**Crystals of space group F-43m: calculated volume per atom, net spin moment per atom and formation energy**

The table below contains 19 crystals of space group F-43m, together with their volume per atom, net spin moment per atom and formation energy as calculated in VASP with PBE+U. The mean atomic masses are obtained from the formulas, not from the calculations.

| crystal | volume per atom (Å³) | net moment per atom (μB) | formation energy (eV/atom) | mean atomic mass (u) |
|---|---|---|---|---|
| Gd4IrSn | 27.8 | 5.0 | -0.583 | 156.66 |
| Eu4AlTl | 36.4 | 5.0 | -0.197 | 139.87 |
| Eu4MgNi | 33.5 | 4.9 | -0.074 | 115.14 |
| Eu4MgRh | 33.9 | 4.8 | -0.210 | 122.51 |
| Eu4TlIr | 32.9 | 4.8 | -0.309 | 167.41 |
| Mn4ZnAlO8 | 11.2 | 1.2 | -2.148 | 31.44 |
| Cr6BiSbO12 | 12.3 | 1.0 | -1.877 | 41.74 |
| MnCoNi4O8 | 10.4 | 0.9 | -1.252 | 34.05 |
| ZnCr4CuO8 | 10.9 | 0.8 | -2.091 | 33.21 |
| ZnCr4PdO8 | 11.3 | 0.7 | -1.979 | 36.27 |
| ZnCr4CoO8 | 10.9 | 0.6 | -2.201 | 32.88 |
| Ni6SbPO12 | 10.4 | 0.5 | -1.547 | 34.84 |
| Ni6BiPO12 | 10.7 | 0.5 | -1.482 | 39.20 |
| Na4FeF7 | 17.4 | 0.4 | -2.791 | 23.40 |
| CaMnCo4O8 | 10.5 | 0.4 | -1.709 | 32.77 |
| Li4CrF7 | 12.2 | 0.2 | -3.168 | 17.73 |
| ZnCo5O8 | 9.6 | 0.2 | -1.460 | 34.86 |
| MgNi5O8 | 10.2 | 0.1 | -1.298 | 31.84 |
| CoNi5O8 | 10.1 | 0.1 | -1.116 | 34.31 |

Crystals with a higher formation energy tend to have a higher mean atomic mass as well. An exception is found in MnCoNi4O8 and Cr6BiSbO12: although the formation energy of MnCoNi4O8 is higher (-1.252 eV/atom against -1.877 eV/atom), its mean atomic mass is lower than that of Cr6BiSbO12 (34.05 u against 41.74 u). The tendency is also not followed by MgNi5O8 relative to ZnCr4PdO8. At -1.298 eV/atom, the formation energy of MgNi5O8 is higher than that of ZnCr4PdO8 (-1.979 eV/atom), whereas the mean atomic mass of MgNi5O8, at 31.84 u, is lower than that of ZnCr4PdO8, at 36.27 u. Among the crystals listed, 4 contain europium. Their mean formation energy is -0.198 eV/atom, compared with -1.780 eV/atom for the rest.